Computed minimum direct gaps in a set of crystals that contain silicon

Calculations with SCAN in VASP gave the minimum direct gaps of 6 crystals that contain silicon, which are collected in the table. Before these calculations, the structures were relaxed with PBEsol, which is not the method used here. The mean atomic mass in the table is not a result of the calculations. It follows directly from the chemical formula.

| crystal | structure | mean atomic mass (u) | minimum direct gap (eV) |
|---|---|---|---|
| SiP2O7 | P2_1/c | 20 | 6.0 |
| Si3CO8 | C2/m | 19 | 3.6 |
| SiGe2SnO8 | Cmmm | 35 | 2.4 |
| SiSn3O8 | Cmmm | 43 | 1.9 |
| Zr5SiN8 | F-43m | 43 | 1.3 |
| Sr2Si | Pnma | 68 | 0.6 |

The largest minimum direct gap in the table is that of SiP2O7, at 6.0 eV, and the smallest is that of Sr2Si, at 0.6 eV. As a tendency, the crystals whose mean atomic mass is higher show a smaller minimum direct gap. Against the tendency, SiP2O7 shows a higher mean atomic mass than Si3CO8 (20 u against 19 u) together with a larger minimum direct gap (6.0 eV against 3.6 eV).